Volume per atom and elastic constant C12 of crystals with the wurtzite structure

Table 1 gives calculated values of volume per atom and elastic constant C12 for 11 crystals with the wurtzite structure. The calculations used GFN1-xTB and were run in tblite 0.8.0.

| crystal | volume per atom (Å³) | C12 (GPa) |
|---|---|---|
| BN | 5.91 | 169.2 |
| GeC | 12.43 | 93.3 |
| BP | 11.98 | 76.5 |
| BAs | 13.07 | 73.3 |
| AlAs | 21.69 | 54.3 |
| BeTe | 21.42 | 53.5 |
| CuCl | 20.91 | 51.5 |
| SiSn | 27.50 | 51.5 |
| BeSe | 17.04 | 48.6 |
| CuI | 29.72 | 43.2 |
| CuBr | 24.53 | 42.8 |

Where the volume per atom is larger, the elastic constant C12 is usually lower. The trend does not hold for AlAs relative to BeSe. The volume per atom is larger for AlAs (21.69 Å³) than for BeSe (17.04 Å³). The elastic constant C12 of AlAs (54.3 GPa) is nonetheless higher than that of BeSe (48.6 GPa). Consider the series CuCl 51.5 GPa, CuBr 42.8 GPa, CuI 43.2 GPa, in which one element descends a group of the periodic table. The elastic constant C12 follows no single direction from member to member.